## Effective hole mass and minimum direct gap for crystals with the cubic perovskite structure

Listed: 6 crystals with the cubic perovskite structure, with their effective hole mass and minimum direct gap from PW91 calculations in FLEUR. The crystal structures were relaxed beforehand with PBE. Mean atomic mass: taken from the formula, not from the calculations.

| crystal | mean atomic mass (u) | hole mass (mₑ) | minimum direct gap (eV) |
|---|---|---|---|
| CsPbI3 | 144.16 | 0.16 | 1.49 |
| CsPbBr3 | 115.96 | 0.18 | 1.78 |
| CsPbCl3 | 89.29 | 0.22 | 2.20 |
| CsPbF3 | 79.42 | 0.38 | 2.97 |
| LaLuO3 | 72.38 | 0.82 | 1.59 |
| PbTiO3 | 60.61 | 0.45 | 1.66 |

In most cases, the crystal with the larger effective hole mass has the lower mean atomic mass. This does not hold for LaLuO3 and PbTiO3. The effective hole mass of LaLuO3, 0.82 mₑ, exceeds the 0.45 mₑ of PbTiO3, but the mean atomic mass of LaLuO3 is higher: 72.38 u against 60.61 u.